## Table: band gap, shear modulus and formation energy of crystals that contain oxygen

Values of band gap, shear modulus and formation energy were calculated for 9 crystals that contain oxygen using HSE06 in the unnamed code and are tabulated here.

| crystal | structure | band gap (eV) | shear modulus (GPa) | formation energy (eV/atom) |
|---|---|---|---|---|
| GdGaO3 | R3c | 5.594 | 79.4 | -2.732 |
| BaSrAgSbO6 | I-4 | 2.243 | 34.3 | -1.670 |
| BaSr3Sb2O | I4mm | 1.374 | 26.4 | -1.725 |
| Ti2N2O | Cmc2_1 | 3.272 | 32.9 | -1.969 |
| SrMnSO6 | P312 | 3.762 | 67.7 | -1.737 |
| Sr4CaO5 | I4/m | 4.884 | 62.0 | -2.791 |
| TiGeN2O | Cc | 3.994 | 43.8 | -1.249 |
| Y2TaAs3O | Immm | 0.000 | 49.6 | -1.425 |
| Ca2SiGeO6 | Fm-3m | 4.101 | 149.8 | -2.583 |

At 149.8 GPa, the shear modulus of Ca2SiGeO6 is the highest in the set. The shear modulus of BaSr3Sb2O, 26.4 GPa, is the lowest. There is a positive tendency: where the shear modulus is higher, the band gap is usually larger. Compare Y2TaAs3O and Ti2N2O: the shear modulus is 49.6 GPa for Y2TaAs3O and 32.9 GPa for Ti2N2O, so Y2TaAs3O has the higher shear modulus. Its band gap is nevertheless smaller, at 0.000 eV against 3.272 eV.